# Crystals that contain cadmium: band gaps

We calculate the band gaps of 15 crystals that contain cadmium with HSE06, running VASP, and collect the results in this table. The crystal structures come from an earlier relaxation with r2SCAN. The calculations do not produce the mean atomic mass. We compute it from the formula.

```
crystal                band gap (eV)  mean atomic mass (u)
Sc4ZnCdO8 (F-43m)               4.75                  34.7
ZnCdSiGeO6 (Pc)                 4.07                  37.4
CdCN2 (R-3m)                    3.63                  38.1
La2CdNiO6 (R-3)                 2.33                  54.5
MgZn2CdO4 (R3m)                 1.95                  41.4
GaCd2AgSe4 (I-42m)              1.43                  89.8
CdS (rock salt)                 1.24                  72.2
ZnCd3O4 (Pm-3m)                 0.87                  58.3
CdPb5Te6 (C2/m)                 0.83                 159.5
ZnCdPb10Te12 (C2/m)             0.71                 157.5
ZnCdW2Se8 (P2)                  0.00                  98.1
ZnCdSn6Te8 (I4/mmm)             0.00                 119.4
CdSnBiSb (I2_12_12_1)           0.00                 140.5
Cd3SiO (Imma)                   0.00                  76.3
MgCd7Si4 (P-43m)                0.00                  77.0
```

Averaged over the 6 crystals that contain oxygen, the band gap comes to 2.33 eV. The other crystals give a mean of 0.87 eV. The mean atomic mass and the band gap tend to move in opposite directions: a higher mean atomic mass usually comes with a smaller band gap. Compare CdPb5Te6 with ZnCdW2Se8: CdPb5Te6 has a higher mean atomic mass (159.5 u against 98.1 u), and still its band gap is larger (0.83 eV against 0.00 eV). One more exception comes from ZnCdPb10Te12 and Cd3SiO. Although ZnCdPb10Te12 has the higher mean atomic mass, 157.5 u compared with 76.3 u, its band gap of 0.71 eV is larger than the 0.00 eV of Cd3SiO. Calculations of this kind cannot tell whether every crystal here can be made. Some of them exist only on paper.